Point defects in crystals that contain molybdenum: change in volume per atom, distance to the site's neighbours and density of states near the Fermi level from calculation

Using PBE as implemented in the unnamed plane-wave code, we computed the change in volume per atom, distance to the site's neighbours and density of states near the Fermi level of 7 point defects in crystals that contain molybdenum, and the table shows them side by side.

| crystal | crystal structure | defect | change in volume (%) | mean distance to neighbours (Å) | DOS within 0.4 eV of the Fermi level (states/eV per atom) |
|---|---|---|---|---|---|
| Mo3B | Cmcm | N-doped, cell of 24 atoms | -0.68 | 2.32 | 0.671 |
| TaW2Mo2N5 | P-6m2 | 5% C | 0.05 | 2.19 | 0.486 |
| NbMoN2 | Pmm2 | 12.5% C | 0.38 | 2.21 | 0.336 |
| TaMoCN | P3m1 | Bi-doped, cell of 32 atoms | 2.38 | 2.44 | 0.323 |
| Al5Mo | R-3c | 10% Ga | 0.33 | 2.81 | 0.259 |
| W2MoSi4Ge2 | Imm2 | As-doped, cell of 27 atoms | 1.00 | 2.70 | 0.212 |
| ReMoO6 | P4mm | Ta-doped, cell of 32 atoms | 1.77 | 1.99 | 0.164 |

No other crystal in the table reaches the density of states near the Fermi level of N-doped Mo3B, 0.671 states/eV per atom, and none falls below that of Ta-doped ReMoO6, 0.164 states/eV per atom. Where the change in volume per atom is larger, the density of states near the Fermi level is usually lower. Bi-doped TaMoCN and As-doped W2MoSi4Ge2 do not fit the pattern. The change in volume per atom of Bi-doped TaMoCN, 2.38 %, is larger than that of As-doped W2MoSi4Ge2, 1.00 %, but its density of states near the Fermi level is higher: 0.323 states/eV per atom versus 0.212 states/eV per atom.